**Films that contain aluminium: calculated work function and density of states near the Fermi level**

The table below collects the work function and density of states near the Fermi level of 7 films that contain aluminium, all of which were calculated at the PW91 level with SIESTA 5.4.2. Structural relaxation preceded the calculations and was performed with PBE.

| crystal | crystal structure | film | work function (eV) | DOS within 0.2 eV of the Fermi level (states/eV per atom) |
|---|---|---|---|---|
| BeAl2Ni3(010) | Cmmm | 12.0 Å | 4.506 | 0.501 |
| AlPt(110) | P2_13 | 10.4 Å | 4.461 | 0.360 |
| MnAlAu2(110) | Heusler | 4.5 Å | 4.316 | 0.468 |
| TiAl6W(010) | C2/m | 9.5 Å | 4.078 | 0.527 |
| Al4Co(10-11) | R-3m | 4.9 Å | 4.002 | 0.523 |
| Al3Co2Ag2(010) | Cm | 5.7 Å | 3.869 | 0.958 |
| La2AlGa3Ni2(100) | Cmmm | 10.6 Å | 3.528 | 0.955 |

Taken together, the entries show the work function falling as the density of states near the Fermi level grows in most cases, so that a higher density of states near the Fermi level mostly goes with a smaller work function. One departure from the trend concerns BeAl2Ni3(010) and AlPt(110). Although the density of states near the Fermi level of BeAl2Ni3(010) is higher, at 0.501 states/eV per atom compared with 0.360 states/eV per atom, its work function is larger, 4.506 eV against 4.461 eV. The density of states near the Fermi level spans the range from 0.360 states/eV per atom for AlPt(110) to 0.958 states/eV per atom for Al3Co2Ag2(010).